## Computed band gap, effective electron mass and effective hole mass across crystals of four elements

Using SIESTA with PBE+D3(BJ), the band gap, effective electron mass and effective hole mass were calculated for 18 crystals of four elements, and the table below gives the values.

| crystal | structure | band gap (eV) | electron mass (mₑ) | hole mass (mₑ) |
|---|---|---|---|---|
| Ga4SbAsP2 | P-42m | 0.3 | 0.04 | 0.1 |
| Ga4In4As3P5 | Cm | 0.5 | 0.05 | 0.1 |
| Al2Ga2Sb3As | Fmm2 | 0.4 | 0.12 | 0.1 |
| GaInSeS | P-6m2 | 0.5 | 0.12 | 0.4 |
| MgZn3Cd2O6 | C2 | 0.7 | 0.14 | 0.5 |
| Al2CuAgSe4 | I-4 | 1.2 | 0.13 | 0.5 |
| LuTlPI | R3m | 1.6 | 0.58 | 0.5 |
| CaZn6CdS8 | P-42m | 2.1 | 0.18 | 0.5 |
| CuAgIBr | R3m | 1.0 | 0.19 | 0.6 |
| HgPbTeSe | P3m1 | 0.4 | 0.10 | 0.6 |
| SrLi2SnS4 | I-42m | 2.3 | 0.73 | 0.8 |
| RbLuAsI | R3m | 2.0 | 0.75 | 0.8 |
| Zn3AlGaN4 | Cc | 0.9 | 0.21 | 0.9 |
| Zn3GaBN4 | Cc | 0.7 | 0.23 | 1.0 |
| Ba2SrSn3O9 | P-3m1 | 0.3 | 0.12 | 1.0 |
| BaSr2Sn3O9 | P-3m1 | 0.5 | 0.13 | 1.0 |
| AlAgSi2N4 | I-4 | 1.9 | 0.33 | 1.0 |
| LiAgGeS3 | P2_1 | 1.6 | 0.33 | 1.7 |

Averaged over the 6 crystals that contain gallium, the band gap is 0.6 eV. For the remaining crystals the mean is 1.3 eV. On the whole, a larger effective electron mass goes with a larger band gap in this table. Compared with CaZn6CdS8, LuTlPI has the larger effective electron mass (0.58 mₑ against 0.18 mₑ). Even so, its band gap is smaller: 1.6 eV against 2.1 eV.

It is common for PBE+D3(BJ) to give band gaps smaller than those measured.